### Calculated values: densities of crystals of space group P2/m

Calculation setup: r2SCAN+D3(BJ), code GPAW 26.7.0. The table gives densities for 8 crystals of space group P2/m. Note on the mass column: it is determined by the formula and involves no calculation. Caveat: the calculations say nothing about synthesis. Some of these crystals exist only on paper.

```
crystal,mean atomic mass (u),density (g/cm³)
HfPtTe4,147,8.503
TiPtTe2S2,94,6.639
NbAlAs2I2,87,5.448
Ga4TeSe3,80,5.134
Mo2Se3S,77,6.453
NbAlAs2Br2,72,5.135
TaNb2ReS8,67,5.874
NbAlAs2Cl2,57,4.558
```

Of all entries, HfPtTe4 has the highest density, at 8.503 g/cm³. NbAlAs2Cl2 has the lowest, at 4.558 g/cm³. In most cases, the crystal with the higher density also has the higher mean atomic mass. The tendency breaks for TaNb2ReS8 and Ga4TeSe3. Although the density of TaNb2ReS8 (5.874 g/cm³) is higher than that of Ga4TeSe3 (5.134 g/cm³), the mean atomic mass of TaNb2ReS8 (67 u) is lower than that of Ga4TeSe3 (80 u). Why is Ga4TeSe3 less dense than TaNb2ReS8 with heavier atoms? The volume per atom is 26.01 Å³ for Ga4TeSe3 and 19.07 Å³ for TaNb2ReS8, and density is mean atomic mass over that volume. The volume term wins. For NbAlAs2Cl2 4.558 g/cm³, NbAlAs2Br2 5.135 g/cm³, NbAlAs2I2 5.448 g/cm³, where one element moves down its group, each step gives a larger value of density. For the 3 entries that contain aluminium, the average density comes to 5.047 g/cm³, and for the remainder to 6.521 g/cm³.